For 10 crystals that contain oxygen, we calculated the band gaps with LDA, using CP2K 2026.2, and the results are collected in the table below. All structures had previously been relaxed with r2SCAN+rVV10, a different method from the one used for the properties. Unlike the other columns, the mean atomic mass comes from the formula rather than from the calculations.

| crystal | structure | band gap (eV) | mean atomic mass (u) |
|---|---|---|---|
| ZnCdSnO3 | P4mm | 0.000 | 57 |
| ZnCdCuO3 | P4mm | 0.000 | 48 |
| TlMo2BiO6 | Pmm2 | 0.000 | 70 |
| ZnCuSn2O4 | P4mm | 0.000 | 54 |
| Ge3Sn5O8 | P4mm | 0.205 | 59 |
| Ge3Sn5O8 | Imm2 | 0.265 | 59 |
| MgCdPb2O4 | P4mm | 0.999 | 77 |
| MgCdGe2O4 | P4mm | 1.019 | 43 |
| MgCdSn2O4 | P4mm | 1.116 | 55 |
| SnO | Cmce | 1.226 | 67 |

The band gap does not follow the mean atomic mass in any evident way across this set. Averaged over the 3 crystals that contain magnesium, the band gap is 1.045 eV, compared with 0.242 eV for the remaining ones.